### Gap between filled and empty levels and maximum atomic spin moment of point defects in crystals that contain aluminium

Here we consider 10 point defects in crystals that contain aluminium and report their gap between filled and empty levels and maximum atomic spin moment, which were calculated at the PBEsol level with VASP.

```
crystal     crystal structure                                      defect  gap between filled and empty levels (eV)  max. spin moment of an atom (μB)
LaAlO3                   Imma                                    12.5% Zn                                      0.00                             0.110
Al2SiO5                   P-1                   V-doped, cell of 32 atoms                                      0.03                             0.917
Al5InN6                    Cm  Al vacancy (site 1 of 5), cell of 35 atoms                                      0.02                             0.407
Al5GaN6                    R3                                     16.7% C                                      0.00                             0.295
AlN                  wurtzite                  Ni-doped, cell of 72 atoms                                      0.84                             1.651
AlF3                     R-3c                   O-doped, cell of 32 atoms                                      0.68                             0.709
AlInO3                    R32                Al vacancy, cell of 39 atoms                                      0.00                             0.268
AlIn5N6                  P3m1  In vacancy (site 3 of 5), cell of 35 atoms                                      0.04                             0.477
Ti2AlCuO6                  R3           Li interstitial, cell of 41 atoms                                      0.00                             0.214
Al2Ga3InN6               P3m1                  Mn-doped, cell of 36 atoms                                      0.15                             3.453
```

The mean gap between filled and empty levels is 0.01 eV among the 4 crystals that contain oxygen and 0.29 eV among the remaining ones. In most cases, a crystal with a larger gap between filled and empty levels than another also has a larger maximum atomic spin moment. Not every pair follows this pattern. Although Ni-doped AlN has a larger gap between filled and empty levels than Mn-doped Al2Ga3InN6, 0.84 eV versus 0.15 eV, its maximum atomic spin moment of 1.651 μB is smaller than that of Mn-doped Al2Ga3InN6, which is 3.453 μB.